## Calculated work function and surface energy of films with (001) faces

The table lists the work function and surface energy of 8 films with (001) faces, calculated with PBEsol in the unnamed plane-wave code.

```
crystal	crystal structure	film	work function (eV)	surface energy (J/m²)
AlW2(001)	Fmmm	6.5 Å	5.7	3.931
Fe2Ni(001)	I4/mmm	5.5 Å	4.9	2.964
MnReGe2(001)	P2_1	9.6 Å	4.7	2.248
CoRuSi2(001)	P2_1	9.1 Å	4.6	2.103
YGe3(001)	Cmcm	3.9 Å	4.3	0.986
Nb4O5(001)	P4_2/nmc	4.8 Å	4.0	2.203
YP5(001)	P2_1/m	15.5 Å	3.7	1.494
ZrN(001)	rock salt	13.7 Å	2.4	1.591
```

The surface energy and the work function mostly rise together: crystals with a higher surface energy usually show a larger work function. Compare ZrN(001) and YGe3(001): the first has the higher surface energy, 1.591 J/m² against 0.986 J/m², but its work function is smaller, 2.4 eV against 4.3 eV.